The values in the table were obtained from PBE calculations in CP2K and cover the maximum atomic spin moment and gap between filled and empty levels of 14 point defects in crystals that contain zirconium. Structural relaxation had been carried out earlier with r2SCAN, and the relaxed structures were used as given.

```
crystal    crystal structure                                               defect  max. spin moment of an atom (μB)  gap between filled and empty levels (eV)
Zr3TiO8                I-42m                           Cl-doped, cell of 24 atoms                              0.98                                      0.07
Mg2ZrO4                I-42d                                              12.5% N                              0.89                                      0.94
Zr3GeO8                I-42m           Zr vacancy (4-fold site), cell of 23 atoms                              0.83                                      0.35
Mg2Zr3O8              P6_3mc                  Mg-on-Zr antisite, cell of 26 atoms                              0.83                                      0.62
ZrHf3O8                P-42m           Hf vacancy (site 2 of 2), cell of 23 atoms                              0.80                                      0.50
Zr3N4                  I-43d                         Zr vacancy, cell of 27 atoms                              0.60                                      0.04
ZrSiO4                    C2                                             16.7% Ga                              0.49                                      1.05
ZrTiPb2O6               P4mm                           Al-doped, cell of 30 atoms                              0.40                                      0.00
Zr2HfTiO8               C222                           Sb-doped, cell of 36 atoms                              0.37                                      0.20
ZrHfGe2O8                I-4                     F interstitial, cell of 25 atoms                              0.30                                      0.45
ZrSiC2                  P3m1                            V-doped, cell of 32 atoms                              0.19                                      0.00
ZrHfO4                I4_1/a                            Y-doped, cell of 24 atoms                              0.13                                      0.00
ZrO2                P4_2/nmc                            Y-doped, cell of 24 atoms                              0.08                                      0.00
ZrSnS4                  Imma  S vacancy (next to 1 Sn and 2 Zr), cell of 23 atoms                              0.00                                      0.00
```

Among the crystals in the table, 11 contain oxygen. Their mean gap between filled and empty levels came to 0.38 eV, while the remaining crystals averaged 0.01 eV. Crystals with a larger gap between filled and empty levels mostly had a larger maximum atomic spin moment as well. Comparing ZrSiO4 with 16.7% Ga with Cl-doped Zr3TiO8 went against the tendency: the gap between filled and empty levels of ZrSiO4 with 16.7% Ga was larger (1.05 eV against 0.07 eV), yet its maximum atomic spin moment was smaller (0.49 μB against 0.98 μB). Another exception was found for the F interstitial in ZrHfGe2O8 and the Zr vacancy in Zr3N4. Although the gap between filled and empty levels of the F interstitial in ZrHfGe2O8 was larger (0.45 eV, compared with 0.04 eV for the Zr vacancy in Zr3N4), its maximum atomic spin moment of 0.30 μB was smaller than the 0.60 μB of the Zr vacancy in Zr3N4.